Calculated net spin moment per atom, longitudinal speed of sound and elastic constant C44 of crystals that contain cobalt

The table lists the net spin moment per atom, longitudinal speed of sound and elastic constant C44 of 6 crystals that contain cobalt, all calculated with PBE in the unnamed plane-wave code.

\begin{tabular}{lrrrr}
\hline
crystal & structure & net moment per atom (μB) & longitudinal speed of sound (km/s) & C44 (GPa) \\
\hline
MnCoO3 & R-3 & 0.000 & 6.72 & 26.6 \\
CoO & R-3m & 0.000 & 6.52 & 87.2 \\
Al2CoPt & Heusler & 0.273 & 5.38 & 103.6 \\
HfCoO3 & R-3 & 0.600 & 5.21 & 37.3 \\
VCo2Si & Heusler & 0.743 & 6.93 & 134.0 \\
FeCo & CsCl type & 2.268 & 6.20 & 134.4 \\
\hline
\end{tabular}

In general, the net spin moment per atom is larger where the elastic constant C44 is higher, though not in every case. The tendency does not hold for CoO and HfCoO3. The elastic constant C44 of CoO is higher (87.2 GPa against 37.3 GPa), but its net spin moment per atom is smaller (0.000 μB against 0.600 μB). The elastic constant C44 hardly separates VCo2Si from FeCo (134.0 GPa against 134.4 GPa). Their net spin moments per atom, 0.743 μB and 2.268 μB, differ clearly. The 3 crystals that contain oxygen have a mean net spin moment per atom of 0.200 μB, the others one of 1.095 μB.